# The formation energy and minimum direct gap of crystals of three elements

For 14 crystals of three elements we tabulate the formation energy and minimum direct gap. These are computed results, obtained with rVV10 using Quantum ESPRESSO 7.5.

```
crystal,structure,formation energy (eV/atom),minimum direct gap (eV)
WMoS4,P-6m2,-0.9384,1.39
SnPb2I6,P-3m1,-0.9594,1.78
B6SbN5,R32,-0.3392,0.93
HgPbTe2,P3m1,-0.0662,0.34
ZrPtSi,half-Heusler,-0.9304,1.86
MgHfAs2,I-42d,-0.4941,1.61
Sc2TeSe2,R-3m,-1.4504,1.32
MgSiAs2,I-42d,-0.3028,1.22
TiPtSi,half-Heusler,-0.8461,1.70
C4S3Br4,P-1,0.0131,1.11
C4S3F4,P-1,-0.5480,1.88
Ge2SeS,P2_1/m,-0.3441,1.17
B6AsN5,R32,-0.6842,1.65
MgZnCl4,P2/m,-1.6853,3.87
```

The highest formation energy in the table belongs to C4S3Br4, at 0.0131 eV/atom, and the lowest to MgZnCl4, at −1.6853 eV/atom. There is a tendency, rather than a strict rule, for a higher formation energy to accompany a smaller minimum direct gap. The trend does not hold for C4S3F4 and Sc2TeSe2. Although the formation energy of C4S3F4 is higher (−0.5480 eV/atom against −1.4504 eV/atom), its minimum direct gap of 1.88 eV is larger than the 1.32 eV of Sc2TeSe2.